# Results for point defects in crystals that contain scandium: gap between filled and empty levels, defect formation energy and maximum atomic spin moment

The table lists 10 point defects in crystals that contain scandium with their gap between filled and empty levels, defect formation energy and maximum atomic spin moment. All values were calculated with r2SCAN in VASP.

| crystal | crystal structure | defect | gap between filled and empty levels (eV) | defect formation energy (eV) | max. spin moment of an atom (μB) |
|---|---|---|---|---|---|
| Cs2ScCoBr6 | P-3m1 | Cs vacancy, cell of 29 atoms | 0.00 | 3.098 | 2.18 |
| Sc2GaInN4 | P3m1 | Sc vacancy (site 2 of 2), cell of 31 atoms | 0.44 | 10.371 | 0.56 |
| ScAl2InN4 | P3m1 | Al vacancy (site 2 of 2), cell of 31 atoms | 0.56 | 8.613 | 0.56 |
| Sc2GaInO6 | R3 | In vacancy, cell of 39 atoms | 0.76 | 8.260 | 0.55 |
| ScZnInO4 | R3m | Zn vacancy, cell of 27 atoms | 0.65 | 6.123 | 0.52 |
| Sc3Ga2InN6 | Cm | Sc vacancy (site 2 of 3), cell of 23 atoms | 0.00 | 9.019 | 0.46 |
| YScTa2O8 | P2 | H interstitial, cell of 25 atoms | 0.65 | 2.067 | 0.33 |
| Sc3Al4GaN8 | Cm | Al vacancy (site 1 of 4), cell of 31 atoms | 0.74 | 8.838 | 0.30 |
| Sc2AlGaN4 | I-4 | N interstitial, cell of 33 atoms | 0.68 | 2.610 | 0.27 |
| ScAl2N3 | Cm | N vacancy (site 1 of 6), cell of 35 atoms | 0.82 | 4.594 | 0.15 |

At the top of the range in maximum atomic spin moment is the Cs vacancy in Cs2ScCoBr6, with 2.18 μB. At the bottom is the N vacancy in ScAl2N3, with 0.15 μB. The gap between filled and empty levels and the maximum atomic spin moment tend to move in opposite directions. A larger gap between filled and empty levels usually comes with a smaller maximum atomic spin moment.

The In vacancy in Sc2GaInO6 and the H interstitial in YScTa2O8 break the tendency. With 0.76 eV, the In vacancy in Sc2GaInO6 has a larger gap between filled and empty levels than the H interstitial in YScTa2O8, which has 0.65 eV. Yet the maximum atomic spin moment of the In vacancy in Sc2GaInO6, 0.55 μB, is larger than that of the H interstitial in YScTa2O8, 0.33 μB. The 6 crystals that contain nitrogen have a mean maximum atomic spin moment of 0.38 μB. The others have a mean of 0.90 μB. All defects here are neutral. The energies refer to exchange of atoms with the pure elements.